# Crystals that contain tantalum: densities of states near the Fermi level

Given below are densities of states near the Fermi level of 11 crystals that contain tantalum, as calculated with optB88-vdW using VASP 6.6.1. No calculation was needed for the mean atomic mass, which follows directly from the formula.

```
crystal	structure	DOS within 0.2 eV of the Fermi level (states/eV per atom)	mean atomic mass (u)
TaCuW2	P4mm	0.5	153
TiTaW2	P4mm	1.2	149
TaMo	Cmmm	0.7	138
TaCo2Ir	P4/mmm	0.8	123
Ta3W3N4	P4mm	0.3	115
TaCo2Rh	P4/mmm	0.9	100
TaWN2	P3m1	0.6	98
TaCo6W	P-6m2	1.0	90
TaNiSi	half-Heusler	0.7	89
TaWMoN3	R3	0.5	84
TaMoN2	P3m1	0.6	76
```

The mean atomic mass and the density of states near the Fermi level appear unrelated here. At 1.2 states/eV per atom, the density of states near the Fermi level of TiTaW2 is the highest in the table. The lowest is that of Ta3W3N4, at 0.3 states/eV per atom.